The values of elastic constant C33, density and bulk modulus in this table are calculated, not measured. They come from SevenNet-l3i5 runs in SevenNet for 13 crystals that contain chromium. The mean atomic mass is given for reference. It follows from the formula alone.

```
crystal,structure,C33 (GPa),density (g/cm³),bulk modulus (GPa),mean atomic mass (u)
CrNi4,I4/m,286.56,8.7,221.78,57.4
V4CrN5,I4/m,527.84,6.1,281.32,32.6
HfTiCrN3,P3m1,226.13,8.9,194.59,53.4
NbCr2MoN2,P4mm,227.39,7.9,188.51,53.5
Hf2Cr3CN4,R-3m,427.84,9.5,285.11,58.1
TiCrN2,P4/mmm,380.52,5.7,218.22,32.0
Hf3CrMo2N6,P3m1,619.13,11.0,237.76,72.0
HfCrN2,P4/mmm,446.51,10.1,240.45,64.6
Cr6CoRuN2,P4/mmm,511.84,7.7,280.98,50.0
CrWCN,P3m1,690.67,11.4,384.76,65.5
ZrTi2Cr2N5,R3m,355.73,6.1,261.03,36.1
MnCr4FeB4,P4/m,425.29,6.7,300.69,36.2
ZrCrN2,P4/mmm,427.29,6.5,227.29,42.8
```

A higher bulk modulus usually goes with a higher elastic constant C33 here. This is a tendency, not a strict rule. MnCr4FeB4 has a higher bulk modulus than Hf3CrMo2N6, at 300.69 GPa against 237.76 GPa. Yet its elastic constant C33 is lower, at 425.29 GPa against 619.13 GPa. ZrTi2Cr2N5 too goes against the tendency when set beside ZrCrN2. It has the higher bulk modulus of the two, 261.03 GPa compared with 227.29 GPa for ZrCrN2. Its elastic constant C33, 355.73 GPa, is lower than the 427.29 GPa found for ZrCrN2. The highest bulk modulus here is 384.76 GPa, for CrWCN. The lowest is 188.51 GPa, for NbCr2MoN2.